Using VASP, we computed the density of states near the Fermi level and volume per atom of 7 crystals of space group Amm2 that contain nitrogen at the r2SCAN level. The results are listed in the table.

```
crystal,DOS within 0.2 eV of the Fermi level (states/eV per atom),volume per atom (Å³)
TaW2MoN4,0.42,10.37
HfTaNbN3,0.42,11.14
TaVWN3,0.41,9.91
Nb3V2CN4,0.41,10.09
ZrHf3N2,0.40,15.48
Ta2NbCN2,0.21,11.67
Ca4Bi2PN,0.18,26.59
```

In general, the density of states near the Fermi level decreases as the volume per atom increases, so that a larger volume per atom mostly goes with a lower density of states near the Fermi level. For TaW2MoN4 and TaVWN3 the trend is reversed: TaW2MoN4 has the larger volume per atom of the two (10.37 Å³ against 9.91 Å³), while its density of states near the Fermi level is higher (0.42 states/eV per atom against 0.41 states/eV per atom).

The mean volume per atom is 10.77 Å³ among the 4 crystals that contain tantalum and 17.39 Å³ among the remaining ones. The volume per atom ranges from 9.91 Å³ for TaVWN3 to 26.59 Å³ for Ca4Bi2PN.